Crystals of space group I4/mmm that contain sulfur, with calculated density and lattice parameter a

For 7 crystals of space group I4/mmm that contain sulfur, the density and lattice parameter a given here were computed at the PBE+D3(BJ) level using VASP 6.6.1. The mean atomic mass is not a calculated result but follows directly from the chemical formula.

```
crystal   density (g/cm³)  a (Å)  mean atomic mass (u)
Ti2CS2                3.4   4.05                    34
Mg3Zn2S5              3.6   3.61                    36
Sn2CS2                5.8   4.78                    63
Zn2Sn3S5              5.0   3.94                    65
BaS2                  4.0   4.28                    67
Hf2CS2                7.3   4.33                    87
Sb2TeS2               5.9   4.46                    87
```

Among the crystals listed, Sn2CS2 has the largest lattice parameter a, at 4.78 Å, while Mg3Zn2S5 has the smallest, at 3.61 Å. The densities and lattice parameters a broadly follow each other: where the density is higher, the lattice parameter a is mostly larger too. A case that does not fit is the comparison of Hf2CS2 (density 7.3 g/cm³, lattice parameter a 4.33 Å) with Sn2CS2 (density 5.8 g/cm³, lattice parameter a 4.78 Å), where the higher density is accompanied by a smaller lattice parameter a.